Films that contain aluminium: mean nearest-neighbour distance, minimum direct gap and ionisation energy

For 9 films that contain aluminium, the mean nearest-neighbour distance, minimum direct gap and ionisation energy were calculated with PBE, using GPAW, and the results are collected in the following table.

```
crystal,crystal structure,film,mean nearest-neighbour distance (Å),minimum direct gap (eV),ionisation energy (eV)
Al2Ga3As5(11-20),R3m,8.1 Å,2.471,1.4,5.1
GaAlAs2(100),P-4m2,14.3 Å,2.476,1.2,5.1
Al2GaAs3(100),I-4m2,8.1 Å,2.466,1.5,5.2
Al2CS(11-20),R3m,10.4 Å,2.019,1.0,4.8
AlInBiSb(11-20),R3m,4.6 Å,2.730,1.3,4.7
AlP(10-10),wurtzite,10.0 Å,2.337,2.0,5.7
AlIn2AsP2(11-20),P3m1,8.3 Å,2.475,1.4,5.3
Al2InAs3(11-20),P3m1,8.3 Å,2.494,1.4,5.2
AlGaInAs3(010),Imm2,6.2 Å,2.525,0.9,5.0
```

Of the crystals listed, AlP(10-10) has the largest minimum direct gap, 2.0 eV, and AlGaInAs3(010) the smallest, 0.9 eV. As the minimum direct gap increases, the ionisation energy mostly increases too. AlInBiSb(11-20) and AlGaInAs3(010) form an exception: with minimum direct gap values of 1.3 eV and 0.9 eV, the ionisation energy of AlInBiSb(11-20) (4.7 eV) is lower than that of AlGaInAs3(010) (5.0 eV).